The table lists mean nearest-neighbour distance and maximum zone-centre phonon frequency without LO shift for 10 crystals that contain oxygen, calculated with PBE in Quantum ESPRESSO.

\begin{tabular}{lrrr}
\hline
crystal & structure & mean nearest-neighbour distance (Å) & max. phonon at Γ, no LO shift (cm⁻¹) \\
\hline
AlIn2Cu3O6 & C2/m & 1.9185 & 664.7 \\
WO3 & P6/mmm & 1.9185 & 948.9 \\
Li2TaNbO6 & R-3 & 1.9982 & 868.4 \\
YTaO4 & Cmmm & 2.0331 & 783.3 \\
LiRhO2 & R-3m & 2.1084 & 492.3 \\
In2O3 & R-3c & 2.1562 & 566.7 \\
KSbO2 & R-3m & 2.4948 & 379.3 \\
RbYSeO & Pmm2 & 2.4995 & 400.0 \\
La2TeO2 & I4/mmm & 2.6307 & 406.3 \\
BaSrSO & P4/mmm & 2.8910 & 230.8 \\
\hline
\end{tabular}

Crystals with a higher maximum zone-centre phonon frequency without LO shift mostly have a smaller mean nearest-neighbour distance. La2TeO2 is an exception: its maximum zone-centre phonon frequency without LO shift is higher than that of KSbO2 (406.3 cm⁻¹ against 379.3 cm⁻¹), yet its mean nearest-neighbour distance is larger (2.6307 Å against 2.4948 Å).